# Calculated outward shift of the neighbours and gap between filled and empty levels in selenium vacancies

Calculations with PBEsol in VASP 6.6.1 gave outward shift of the neighbours and gap between filled and empty levels for 14 selenium vacancies. The table collects the results.

| crystal | crystal structure | defect | mean outward shift of neighbours (Å) | gap between filled and empty levels (eV) |
|---|---|---|---|---|
| Cd2TeSe | R3m | Se vacancy, cell of 27 atoms | -0.24 | 0.91 |
| Zn4Te3Se | P-4m2 | Se vacancy, cell of 31 atoms | 0.00 | 1.33 |
| MnSe | NiAs type | Se vacancy, cell of 35 atoms | -0.36 | 0.00 |
| Bi3SbSe6 | – | Se vacancy (site 3 of 6), sheet, cell of 19 atoms | -0.12 | 0.19 |
| Sn3TeSe2 | P-3m1 | Se vacancy, cell of 23 atoms | -0.09 | 0.00 |
| VAlSe4 | I-4 | Se vacancy, cell of 29 atoms | -0.31 | 0.39 |
| Te5Se7 | P1 | Se vacancy (site 5 of 7), cell of 35 atoms | -0.19 | 0.00 |
| ZnCd2SeS2 | P3m1 | Se vacancy (site 2 of 2), cell of 35 atoms | -0.38 | 0.99 |
| Pt2SnSe3S3 | – | Se vacancy (site 3 of 3), sheet, cell of 26 atoms | 0.05 | 0.40 |
| KFeSe2 | C2/c | Se vacancy, cell of 31 atoms | 0.28 | 0.30 |
| Zn2Cd2SeS3 | P3m1 | Se vacancy, cell of 31 atoms | -0.23 | 1.32 |
| MgSe | wurtzite | Se vacancy, cell of 35 atoms | -0.28 | 1.81 |
| Cd4Te3Se | P3m1 | Se vacancy, cell of 31 atoms | -0.20 | 0.56 |
| Zn2TeSe | P-4m2 | Se vacancy, cell of 31 atoms | 0.00 | 1.47 |

The outward shift of the neighbours is largest for the Se vacancy in KFeSe2 (0.28 Å). It is smallest for the Se vacancy in ZnCd2SeS2 (-0.38 Å). The outward shift of the neighbours does not follow the gap between filled and empty levels in any clear way here.